### Crystals of four elements, with computed mean nearest-neighbour distance and elastic constant C13

The table below lists the mean nearest-neighbour distance and elastic constant C13 of 11 crystals of four elements, as calculated with PET-OMat-S in UPET.

```
crystal      structure  mean nearest-neighbour distance (Å)  C13 (GPa)
In5Sb2As2P         R3m                                2.690         25
Ga2TlCuTe4       I-42m                                2.720         30
Cd8TeSe4S3         R3m                                2.631         31
Cu3Ag2BrCl4        R3m                                2.410         33
Li3Fe3PdO8        R-3m                                2.065         38
Al4AsP2N           R3m                                2.221         48
Li3PdOs3O8        R-3m                                2.110         75
Al4SeC2S           I-4                                2.092         80
ScTaFeCo          P4mm                                2.640         94
ZrVRuN3            P-6                                2.088        170
TiVCrN3          P-3m1                                2.064        184
```

On the whole, a higher elastic constant C13 is accompanied by a smaller mean nearest-neighbour distance, though some exceptions occur. Exceptions do occur. For ScTaFeCo, an elastic constant C13 of 94 GPa is found together with a mean nearest-neighbour distance of 2.640 Å, and for Li3Fe3PdO8, an elastic constant C13 of 38 GPa together with a mean nearest-neighbour distance of 2.065 Å. Thus ScTaFeCo has the higher elastic constant C13, but its mean nearest-neighbour distance is larger. For the 3 crystals that contain nitrogen, the elastic constant C13 averages 134 GPa. The remaining crystals average 51 GPa. The highest elastic constant C13 in the table is found for TiVCrN3, at 184 GPa, and the lowest elastic constant C13 for In5Sb2As2P, at 25 GPa.